**Poisson's ratio, elastic constant C12, mean nearest-neighbour distance and Debye temperature of crystals that contain phosphorus**

For 16 crystals that contain phosphorus, Poisson's ratio, elastic constant C12, mean nearest-neighbour distance and Debye temperature were calculated with GFN1-xTB using tblite 0.8.0. The results are listed below.

| crystal | Poisson's ratio | C12 (GPa) | mean nearest-neighbour distance (Å) | elastic Debye temperature (K) |
|---|---|---|---|---|
| Ga3AsP2 (I-4m2) | 0.2708 | 28.99 | 2.45 | 339.18 |
| AlGa2P3 (I-4m2) | 0.2688 | 29.80 | 2.42 | 403.20 |
| AlIn4P5 (I-4m2) | 0.3299 | 41.55 | 2.52 | 285.92 |
| Ga4InAs4P (I-4) | 0.2983 | 42.53 | 2.46 | 277.30 |
| Ga2In3As4P (R3m) | 0.3698 | 43.72 | 2.51 | 203.96 |
| AlGa2P3 (P3m1) | 0.2698 | 44.65 | 2.42 | 401.97 |
| Ga5In3P8 (P3m1) | 0.2956 | 48.31 | 2.46 | 330.87 |
| Al7As6P (R3) | 0.3120 | 48.79 | 2.40 | 337.49 |
| Al6As5P (P3m1) | 0.3125 | 49.40 | 2.40 | 339.67 |
| GaInP2 (P3m1) | 0.3010 | 49.44 | 2.46 | 319.16 |
| In5AsP4 (R3m) | 0.3428 | 49.74 | 2.59 | 243.11 |
| AlInP2 (P3m1) | 0.3149 | 50.91 | 2.44 | 330.60 |
| AlIn3P3N (P3m1) | 0.3444 | 53.68 | 2.39 | 275.43 |
| Al4AsP3 (I-42m) | 0.2792 | 53.69 | 2.40 | 438.28 |
| Al4As3P (P-43m) | 0.3064 | 55.45 | 2.39 | 352.52 |
| Al4SbP3 (P-43m) | 0.3122 | 58.57 | 2.41 | 380.52 |

Debye temperature is highest for Al4AsP3 (438.28 K) and lowest for Ga2In3As4P (203.96 K). In most pairs of crystals, the one with the higher Poisson's ratio has the lower Debye temperature. Compare Al6As5P and Ga4InAs4P: Al6As5P has the higher Poisson's ratio (0.3125, 0.2983), yet its Debye temperature of 339.67 K is higher than that of Ga4InAs4P, 277.30 K. Mean Debye temperature is 283.29 K for the 8 crystals that contain indium and 374.10 K for the rest.